Below are 9 crystals of two elements with their effective electron mass, band gap and effective hole mass, each calculated with PBE using FLEUR MaX-R8.1. The crystal structures come from an earlier relaxation with a different method, r2SCAN.

```
crystal     structure  electron mass (mₑ)  band gap (eV)  hole mass (mₑ)
PbTe        rock salt                0.13           0.80             0.1
Na3Sb        P6_3/mmc                0.07           0.44             0.2
BeTe      zinc blende                0.36           2.02             0.3
AlP       zinc blende                0.33           1.60             0.4
AgI       zinc blende                0.17           1.34             0.4
Li2Te    antifluorite                0.36           2.50             0.5
TiO2         fluorite                0.72           1.14             0.6
KI          CsCl type                0.30           3.33             0.8
CsI         CsCl type                0.29           3.79             1.0
```

The effective hole mass ranges from 0.1 mₑ for PbTe to 1.0 mₑ for CsI. In most pairs of crystals, the one with the larger band gap also has the larger effective hole mass. One exception involves BeTe and TiO2. The band gap of BeTe (2.02 eV) exceeds that of TiO2 (1.14 eV), while its effective hole mass (0.3 mₑ) is smaller than that of TiO2 (0.6 mₑ).